Calculated maximum shift of a host atom, density of states near the Fermi level and outward shift of the neighbours of point defects in crystals that contain boron

Listed below are 6 point defects in crystals that contain boron with their maximum shift of a host atom, density of states near the Fermi level and outward shift of the neighbours, as obtained from PBE calculations in the unnamed code.

| crystal | crystal structure | defect | max. shift of a host atom (Å) | DOS within 0.4 eV of the Fermi level (states/eV per atom) | mean outward shift of neighbours (Å) |
|---|---|---|---|---|---|
| Al2RuB6 | R-3m | B-on-Al antisite, cell of 36 atoms | 0.55 | 0.2 | −0.05 |
| LaLuRh6B4 | P6/mmm | B vacancy (site 2 of 2), cell of 35 atoms | 0.13 | 0.4 | 0.11 |
| CoNi2B3 | Amm2 | B vacancy (site 3 of 4), cell of 35 atoms | 0.07 | 0.5 | −0.02 |
| TiB | Pnma | Ti vacancy, cell of 31 atoms | 0.10 | 0.6 | 0.03 |
| Ni2B | I4/mcm | B vacancy, cell of 23 atoms | 0.04 | 0.8 | 0.00 |
| Fe3CoB2 | Fmm2 | Co-on-Fe antisite (next to 4 B, 4 Co and 7 Fe), cell of 36 atoms | 0.01 | 0.8 | 0.00 |

The table shows a tendency for the density of states near the Fermi level to be lower in crystals whose maximum shift of a host atom is larger. The tendency does not hold in every case. Compare the Ti vacancy in TiB and the B vacancy in CoNi2B3: the former has the larger maximum shift of a host atom (0.10 Å against 0.07 Å), but its density of states near the Fermi level is higher (0.6 states/eV per atom against 0.5 states/eV per atom).